Comparing distance to the site's neighbours and change in volume per atom across point defects in crystals that contain tin

The table gives calculated distance to the site's neighbours and change in volume per atom for 19 point defects in crystals that contain tin. The calculations were done in VASP at the revTPSS level.

| crystal | crystal structure | defect | mean distance to neighbours (Å) | change in volume (%) |
|---|---|---|---|---|
| Hf2SiSnO8 | I-4m2 | In-doped, cell of 48 atoms | 2.020 | 2.41 |
| Sn3N4 | P6_3/m | 12.5% C | 2.121 | 2.39 |
| Si5Ge6Sn | P3m1 | 16.7% C | 2.160 | -8.76 |
| Si2GeSn | P-4m2 | As-doped, cell of 32 atoms | 2.453 | -1.33 |
| Si4Ge3Sn | Pmm2 | 25% P, +4.5% biaxial strain in the (010) plane | 2.492 | -1.10 |
| SrSnO3 | Imma | 16.7% P | 2.507 | 15.03 |
| SiSn | R3m | 20% Ga | 2.598 | 0.32 |
| SiGe2Sn | P3m1 | 12.5% Bi | 2.735 | 0.91 |
| Si3GeSn4 | Pm | 25% Sb | 2.743 | 0.62 |
| Si3Ge4Sn | Amm2 | 25% Bi, −2.4% biaxial strain in the (010) plane | 2.744 | 8.82 |
| GeSnSb2 | R3m | 25% Se | 2.760 | -4.38 |
| SiGe6Sn5 | P3m1 | 5.56% Sb | 2.795 | 1.55 |
| In2AuSn2 | Aea2 | 25% Zn | 2.828 | -0.45 |
| Si3GeSn2 | P3m1 | 25% Bi | 2.849 | 3.49 |
| AgAuPd4Sn4 | Pm | 25% Sb | 2.888 | 0.80 |
| BaSnO3 | cubic perovskite | 25% K | 2.972 | -0.25 |
| GeSn2Te2Se | P3m1 | 25% In | 3.102 | -1.82 |
| Nb3Sn | Pm-3n | 16.7% Zr | 3.107 | 2.76 |
| SnPbTeSe | R3m | 14.3% Cl | 3.182 | 1.47 |

In this table we could not see any clear relation between the change in volume per atom and the distance to the site's neighbours. The largest distance to the site's neighbours we found belongs to SnPbTeSe with 14.3% Cl, at 3.182 Å. The smallest belongs to In-doped Hf2SiSnO8, at 2.020 Å.